# Results for crystals of two elements: electron mean free path at 300 K, volume per atom and phonon-limited resistivity at 300 K

The calculations used r2SCAN as implemented in the unnamed code. They were carried out for 11 crystals of two elements. The table gives the resulting electron mean free path at 300 K, volume per atom and phonon-limited resistivity at 300 K. The column of mean atomic mass was not calculated. It is derived from each formula.

| crystal | structure | mean atomic mass (u) | electron mean free path at 300 K (nm) | volume per atom (Å³) | resistivity from phonons at 300 K (μΩ cm) |
|---|---|---|---|---|---|
| Sc3O | P6_322 | 37.7 | 1.7 | 17.893 | 105.73 |
| Ti3In | Pm-3n | 64.6 | 2.1 | 17.918 | 92.94 |
| TaNi3 | P6_3/mmc | 89.3 | 6.7 | 11.979 | 33.74 |
| InPd5 | P-62m | 107.8 | 16.5 | 15.620 | 9.07 |
| InAg5 | P-62m | 109.0 | 26.1 | 17.946 | 4.46 |
| TaNi | P4/nmm | 119.8 | 7.8 | 14.253 | 15.53 |
| AuRh | P4/mmm | 149.9 | 5.1 | 15.529 | 12.88 |
| AgAu | Pmma | 152.4 | 33.9 | 17.420 | 3.06 |
| Ta3Nb | Fm-3m | 158.9 | 3.0 | 18.042 | 15.83 |
| TaPt | P4/nmm | 188.0 | 9.3 | 16.702 | 14.33 |
| TaIr3 | P6_3/mmc | 189.4 | 17.2 | 14.806 | 9.42 |

The electron mean free path at 300 K and the phonon-limited resistivity at 300 K tend to move in opposite directions. This holds for most entries. Compare TaNi with AuRh. TaNi has the longer electron mean free path at 300 K of the two, 7.8 nm against 5.1 nm. Its phonon-limited resistivity at 300 K is still higher, 15.53 μΩ cm against 12.88 μΩ cm. This pair is an exception.